We calculated effective electron mass, minimum direct gap, elastic constant C44 and density for 6 crystals that contain hafnium with r2SCAN+D3(BJ), using VASP, and put the results in the table below.

| crystal | structure | electron mass (mₑ) | minimum direct gap (eV) | C44 (GPa) | density (g/cm³) |
|---|---|---|---|---|---|
| HfSnS4 | P3m1 | 0.6 | 2.139 | 7.80 | 5.2 |
| HfS2 | CdI2 type | 0.6 | 2.239 | 10.23 | 6.1 |
| HfTiS4 | P3m1 | 1.0 | 0.781 | 7.77 | 4.7 |
| HfPtS4 | P3m1 | 0.6 | 1.742 | 9.54 | 6.7 |
| ZrHfS4 | P3m1 | 0.7 | 1.882 | 7.02 | 4.9 |
| HfSe2 | CdI2 type | 0.5 | 1.789 | 10.92 | 7.4 |

Roughly speaking, crystals with a higher density tend to have a higher elastic constant C44 too. HfPtS4 and HfS2 don't follow the trend. The density of HfPtS4 is 6.7 g/cm³, that of HfS2 6.1 g/cm³, yet HfPtS4 has the lower elastic constant C44: 9.54 GPa against 10.23 GPa. The highest elastic constant C44 in the table belongs to HfSe2, at 10.92 GPa, and the lowest to ZrHfS4, at 7.02 GPa.